I used LAMMPS 22 Jul 2025 with Stillinger-Weber to calculate the longitudinal speed of sound and lattice parameter c of 6 crystals of space group Cc, and the table lists the results.

```json
[
  {"crystal": "Hg2SeS", "longitudinal speed of sound (km/s)": 3.31, "c (Å)": 8.08},
  {"crystal": "Zn4Te3S", "longitudinal speed of sound (km/s)": 4.59, "c (Å)": 8.04},
  {"crystal": "ZnCdHgTe3", "longitudinal speed of sound (km/s)": 3.24, "c (Å)": 7.77},
  {"crystal": "ZnHg2Te3", "longitudinal speed of sound (km/s)": 3.01, "c (Å)": 7.75},
  {"crystal": "Zn3CdHgTe5", "longitudinal speed of sound (km/s)": 3.43, "c (Å)": 7.66},
  {"crystal": "ZnCd3HgSe5", "longitudinal speed of sound (km/s)": 3.89, "c (Å)": 7.31}
]
```

The lattice parameter c does not follow the longitudinal speed of sound in any evident way here. The 3 crystals that contain cadmium have a mean lattice parameter c of 7.58 Å, and the others one of 7.96 Å.